# Crystals of three elements and their calculated minimum optical phonon frequency, density of states near the Fermi level and band gap

For 8 crystals of three elements, I computed the minimum optical phonon frequency, density of states near the Fermi level and band gap with SIESTA at the AM05 level, and the results are collected in the following table.

```json
[
  {"crystal": "Al2NiRh", "structure": "Heusler", "min. optical phonon at Γ (cm⁻¹)": 177.9, "DOS within 0.2 eV of the Fermi level (states/eV per atom)": 0.6, "band gap (eV)": 0.0},
  {"crystal": "TiMoN2", "structure": "P6_3/mmc", "min. optical phonon at Γ (cm⁻¹)": 132.5, "DOS within 0.2 eV of the Fermi level (states/eV per atom)": 0.6, "band gap (eV)": 0.0},
  {"crystal": "TiNbN2", "structure": "C2/m", "min. optical phonon at Γ (cm⁻¹)": 127.1, "DOS within 0.2 eV of the Fermi level (states/eV per atom)": 0.4, "band gap (eV)": 0.0},
  {"crystal": "ZnAl4Cu", "structure": "I422", "min. optical phonon at Γ (cm⁻¹)": 126.2, "DOS within 0.2 eV of the Fermi level (states/eV per atom)": 0.3, "band gap (eV)": 0.0},
  {"crystal": "BaYO3", "structure": "Imma", "min. optical phonon at Γ (cm⁻¹)": 55.6, "DOS within 0.2 eV of the Fermi level (states/eV per atom)": 1.4, "band gap (eV)": 0.0},
  {"crystal": "LiGa2Pd", "structure": "Heusler", "min. optical phonon at Γ (cm⁻¹)": 136.4, "DOS within 0.2 eV of the Fermi level (states/eV per atom)": 0.2, "band gap (eV)": 0.0},
  {"crystal": "Y3InN", "structure": "Pm-3m", "min. optical phonon at Γ (cm⁻¹)": 113.4, "DOS within 0.2 eV of the Fermi level (states/eV per atom)": 0.4, "band gap (eV)": 0.0},
  {"crystal": "VMoH", "structure": "Cm", "min. optical phonon at Γ (cm⁻¹)": 166.6, "DOS within 0.2 eV of the Fermi level (states/eV per atom)": 0.4, "band gap (eV)": 0.0}
]
```

No clear trend links the densities of states near the Fermi level in the table to the minimum optical phonon frequencies. At 177.9 cm⁻¹, the minimum optical phonon frequency of Al2NiRh is the highest in the set. The lowest minimum optical phonon frequency belongs to BaYO3, with 55.6 cm⁻¹.